The table holds calculated outward shift of the neighbours, density of states near the Fermi level and maximum shift of a host atom of 11 point defects in crystals that contain selenium. Method: PBE. Program: VASP.

| crystal | crystal structure | defect | mean outward shift of neighbours (Å) | DOS within 0.4 eV of the Fermi level (states/eV per atom) | max. shift of a host atom (Å) |
|---|---|---|---|---|---|
| CdPd5Se | P4/mmm | Pd vacancy (12-fold site), cell of 27 atoms | -0.02 | 0.409 | 0.1 |
| YPbPSe | P4/mmm | P-on-Se antisite, cell of 32 atoms | -0.11 | 0.149 | 0.1 |
| KNi2Se2 | I4/mmm | K vacancy, cell of 24 atoms | -0.02 | 1.153 | 0.1 |
| PdSe2 | Pa-3 | Se-on-Pd antisite, cell of 24 atoms | 0.15 | 0.550 | 0.1 |
| AgSnSe2 | R-3m | Sn vacancy, cell of 27 atoms | 0.15 | 0.369 | 0.2 |
| Hf6Ta2TeSe14S | – | Hf vacancy (site 4 of 4), sheet, cell of 23 atoms | 0.07 | 0.289 | 0.2 |
| Cu2SeS | P3m1 | Se vacancy (site 1 of 3), cell of 35 atoms | 0.11 | 0.427 | 0.2 |
| PtTeSe | P3m1 | Se-on-Pt antisite, cell of 27 atoms | 0.17 | 0.325 | 0.2 |
| NiAsSe | P2_13 | Se-on-Ni antisite, cell of 24 atoms | 0.22 | 0.474 | 0.2 |
| IrTeSe | R3 | Se vacancy (site 2 of 2), cell of 23 atoms | 0.00 | 0.567 | 0.4 |
| Li2Se3C | P6_3/mcm | Se vacancy, cell of 35 atoms | 0.55 | 0.149 | 1.3 |

Sorting by density of states near the Fermi level gives no clear order in the maximum shift of a host atom.